Calculated minimum direct gap, ionisation energy and electron affinity for films that contain antimony

The table lists the minimum direct gap, ionisation energy and electron affinity of 12 films that contain antimony, calculated with PBE in GPAW with local orbitals. The calculations were carried out on structures relaxed with PBEsol.

| crystal | crystal structure | film | minimum direct gap (eV) | ionisation energy (eV) | electron affinity (eV) |
|---|---|---|---|---|---|
| CaMg2Sb2(0001) | – | 8 Å, Mg at the surface | 1.7 | 4.04 | 2.555 |
| Na2BiSbS4(11-20) | – | 8 Å, Sb at the surface | 1.9 | 4.83 | 3.111 |
| CaCd2Sb2(0001) | – | 8 Å, Cd at the surface | 0.8 | 4.14 | 3.382 |
| In3SbAs2(11-20) | P3m1 | 4.4 Å | 1.7 | 4.84 | 3.402 |
| In2SbP(11-20) | P3m1 | 4.4 Å | 1.7 | 5.08 | 3.422 |
| GaSb(10-10) | – | 8 Å, Sb at the surface | 0.7 | 4.39 | 3.807 |
| Al3SbAs2(100) | Imm2 | 8.3 Å | 1.3 | 5.04 | 3.998 |
| Ga2SbAs(10-10) | – | 8 Å, As at the surface | 0.9 | 5.01 | 4.227 |
| Ta2SbN5(001) | – | 10 Å, Sb at the surface | 0.6 | 4.94 | 4.375 |
| OsSbSe(010) | P2_1/c | 12.6 Å | 0.4 | 4.65 | 4.414 |
| Ga2SbP(10-10) | – | 8 Å, P at the surface | 0.7 | 5.22 | 4.530 |
| CaZn2Sb2(0001) | – | 8 Å, Zn at the surface | 0.3 | 5.10 | 4.774 |

The electron affinity tended to rise with the ionisation energy. The comparison of In2SbP(11-20) with OsSbSe(010) ran counter to this: an ionisation energy of 5.08 eV against 4.65 eV came with an electron affinity of 3.422 eV against 4.414 eV, so the electron affinity of In2SbP(11-20) was smaller. The extremes of the ionisation energy were 5.22 eV for Ga2SbP(10-10) and 4.04 eV for CaMg2Sb2(0001). The 3 crystals that contain calcium had a mean ionisation energy of 4.43 eV, compared with 4.89 eV for the others.